Below you'll find the work function and density of states near the Fermi level of 6 films with (100) faces that contain tungsten. Everything was calculated in VASP 6.6.1 at the r2SCAN+rVV10 level. The structures themselves were relaxed beforehand with PBEsol.

| crystal | crystal structure | film | work function (eV) | DOS within 0.2 eV of the Fermi level (states/eV per atom) |
|---|---|---|---|---|
| W4Mo(100) | C2/m | 12.9 Å | 4.5 | 0.66 |
| Al2Ga13W6(100) | – | 14 Å, Al at the surface | 4.6 | 0.50 |
| Ga5W2(100) | – | 14 Å, Ga at the surface | 4.7 | 0.49 |
| Ga13W6Ge2(100) | – | 14 Å, Ge at the surface | 4.6 | 0.48 |
| Ga13W6Si2(100) | – | 14 Å, Si at the surface | 4.7 | 0.45 |
| WO2(100) | rutile | 12.4 Å | 6.1 | 0.32 |

Of all the crystals listed, W4Mo(100) comes out with the highest density of states near the Fermi level, 0.66 states/eV per atom, while WO2(100) has the lowest, 0.32 states/eV per atom. Crystals with a higher density of states near the Fermi level mostly have a smaller work function. One exception is Ga5W2(100) against Ga13W6Ge2(100): Ga5W2(100) has the higher density of states near the Fermi level (0.49 states/eV per atom versus 0.48 states/eV per atom), but its work function is larger, 4.7 eV versus 4.6 eV.